We calculated the mean nearest-neighbour distance and density for 15 crystals of space group C2/m that contain nitrogen with PET-OMat-S in UPET. The results are given in the table. The column for mean atomic mass did not come from the calculations. It was worked out from the formula.

```
crystal,mean nearest-neighbour distance (Å),mean atomic mass (u),density (g/cm³)
YGaInN3,2.209,52.58,6.849
Zr3HfN4,2.259,63.52,8.775
Ti3Al2N5,2.053,26.76,4.825
Hf6C5N,2.310,95.42,12.783
ZrTi4N5,2.103,35.27,5.756
Zr2Ti3N5,2.143,39.61,6.128
HfMoN2O2,1.917,55.74,6.563
Zr2TiN3,2.214,45.39,6.650
Hf3TiNb2N6,2.196,71.10,10.567
ScB2N3,1.573,18.10,3.297
Zr5CN4,2.290,52.42,7.059
TaMo3N4,2.175,65.60,10.603
YSc8AlGa2N12,2.195,32.63,4.784
ZrTi3N4,2.118,36.36,5.861
Ga2AsN,2.005,57.09,5.422
```

The mean nearest-neighbour distance was largest for Hf6C5N and smallest for ScB2N3, with values of 2.310 Å and 1.573 Å. As a rule, though not without exceptions, the crystals with the higher density were also those with the larger mean nearest-neighbour distance. One exception was HfMoN2O2. Its density of 6.563 g/cm³ was higher than the 4.784 g/cm³ of YSc8AlGa2N12, but its mean nearest-neighbour distance of 1.917 Å was smaller than the 2.195 Å of YSc8AlGa2N12. Likewise, TaMo3N4 did not follow the pattern. Its density was 10.603 g/cm³, higher than the 6.650 g/cm³ of Zr2TiN3, while its mean nearest-neighbour distance was 2.175 Å and thus smaller than the 2.214 Å found for Zr2TiN3. Whether all of these crystals can actually be made was not settled by the calculations, and some of them exist only on paper.